The table below covers 9 crystals of space group Fm-3m. Its columns give the elastic constant C11, lattice parameter a and Debye temperature. None of these values was measured. They come from MACE-MPA-0+D3(BJ) calculations in MACE.

| crystal | C11 (GPa) | a (Å) | elastic Debye temperature (K) |
|---|---|---|---|
| Ba2ZrPbO6 | 244.5 | 8.5504 | 416.1 |
| Cs2PtI6 | 16.7 | 11.4472 | 99.2 |
| Sr2SnPbO6 | 265.7 | 8.3536 | 428.9 |
| Ba2ZrPdO6 | 255.1 | 8.2568 | 449.9 |
| HfTiPb2O6 | 309.9 | 8.0808 | 392.1 |
| Sr2HfPbO6 | 283.2 | 8.3617 | 436.1 |
| Ba2LaSbO6 | 240.1 | 8.6853 | 384.1 |
| SrTi2PbO6 | 314.0 | 7.8696 | 566.2 |
| Cs2GeI6 | 14.1 | 11.4357 | 83.9 |

Of all crystals here, SrTi2PbO6 has the highest Debye temperature: 566.2 K. Cs2GeI6 has the lowest Debye temperature: 83.9 K. In most cases a larger lattice parameter a goes with a lower Debye temperature.

Compare Sr2HfPbO6 with HfTiPb2O6. The lattice parameter a is 8.3617 Å for Sr2HfPbO6 and 8.0808 Å for HfTiPb2O6. By the tendency, you would expect the opposite of what we find: the Debye temperature of Sr2HfPbO6 is higher, 436.1 K against 392.1 K. The 5 crystals that contain lead have a mean Debye temperature of 447.9 K. For the others the mean is 254.3 K. Calculations like these do not tell us whether all of these crystals can be made. Some exist only on paper.